This table covers 11 crystals that contain aluminium. Its columns give the volume per atom and density, computed with CHGNet 0.3.0 using the chgnet package. The mean atomic mass needs no calculation of this kind. You can read it off the formula.

| crystal | structure | volume per atom (Å³) | mean atomic mass (u) | density (g/cm³) |
|---|---|---|---|---|
| NbAl5 | P6_322 | 16.10 | 37.97 | 3.916 |
| TaAlO4 | Cmmm | 10.54 | 45.32 | 7.143 |
| AlIn2N3 | Immm | 11.56 | 49.77 | 7.149 |
| TiAl | P4/mmm | 16.30 | 37.42 | 3.812 |
| Al4Co3Ni | R3 | 12.15 | 42.93 | 5.865 |
| Al3Ag | C2/m | 17.03 | 47.20 | 4.602 |
| V3Al | Pm-3n | 13.92 | 44.95 | 5.361 |
| LaAlO3 | cubic perovskite | 11.08 | 42.78 | 6.412 |
| NbAl4Mo | P2 | 15.86 | 49.46 | 5.178 |
| Ti2Al12WMo | I4/mmm | 15.57 | 43.71 | 4.662 |
| PrAl3Cu | I4mm | 19.36 | 57.08 | 4.897 |

Now compare the volume per atom with the density. Crystals whose volume per atom is larger mostly have a lower density. This is a tendency, not a strict rule. Compare PrAl3Cu with NbAl5. The volume per atom is 19.36 Å³ for PrAl3Cu and 16.10 Å³ for NbAl5. The density is 4.897 g/cm³ for PrAl3Cu and 3.916 g/cm³ for NbAl5. So here the trend breaks, since the density of PrAl3Cu is higher.

Compare PrAl3Cu with NbAl5. The atoms of PrAl3Cu have more room each. But they weigh more on average: 57.08 u versus 37.97 u. Since density is mass per atom over volume per atom, that mass wins out. So PrAl3Cu ends up denser. In the table, PrAl3Cu has the largest volume per atom. That value is 19.36 Å³. At the other end sits TaAlO4, with 10.54 Å³.